A survey of crystals of two elements by calculated net spin moment per atom and density of states near the Fermi level

For 10 crystals of two elements, the net spin moment per atom and density of states near the Fermi level listed here were calculated with LDA, using VASP. The crystal structures had been relaxed with PBEsol before these calculations.

```
crystal   structure  net moment per atom (μB)  DOS within 0.2 eV of the Fermi level (states/eV per atom)
FeCo         P2_1/m                      2.09                                                        1.1
MnTe      NiAs type                      0.00                                                        0.7
MnB            Pnma                      0.80                                                        0.8
Mn2As        P4/nmm                      1.55                                                        0.9
Co2Cu        I4/mcm                      1.06                                                        1.2
Fe2As        P4/nmm                      1.01                                                        1.1
Co2As        P4/nmm                      0.22                                                        1.4
MgTi2      P6_3/mmc                      0.00                                                        1.9
Co2Ni        I4/mcm                      1.34                                                        1.2
MnBe3    Cu3Au type                      0.19                                                        0.6
```

Here the density of states near the Fermi level and the net spin moment per atom appear to vary independently of each other.